Volume per atom and minimum optical phonon frequency of crystals that contain copper

Each row is one of 9 crystals that contain copper, with its calculated volume per atom and minimum optical phonon frequency. The method was CHGNet 0.3.0, and the program was the chgnet package.

```
crystal               volume per atom (Å³)  min. optical phonon at Γ (cm⁻¹)
AlCuO2 (P6_3/mmc)                    10.21                             59.1
CuSnPF (P4/mmm)                      18.16                           -266.6
CuSeO4 (Cmcm)                        12.55                            -37.7
NiCuO4 (Imma)                        11.28                             97.8
Cu2O (Pn-3m)                         13.08                             45.2
Cr4AlCuS8 (F-43m)                    17.61                             97.3
Mg2Cu (antifluorite)                 20.23                            136.4
CdCo4CuO8 (F-43m)                    10.25                             85.3
NaCuSe (P4/nmm)                      19.17                             40.5
```

Volume per atom and minimum optical phonon frequency show no clear relation in this table. No crystal in the table exceeds Mg2Cu in minimum optical phonon frequency, at 136.4 cm⁻¹. None falls below CuSnPF, at -266.6 cm⁻¹. Read negative frequencies as imaginary ones. Any imaginary mode shows that this form of the structure is not stable. These calculations do not show whether all of these crystals can be made. Some exist only on paper.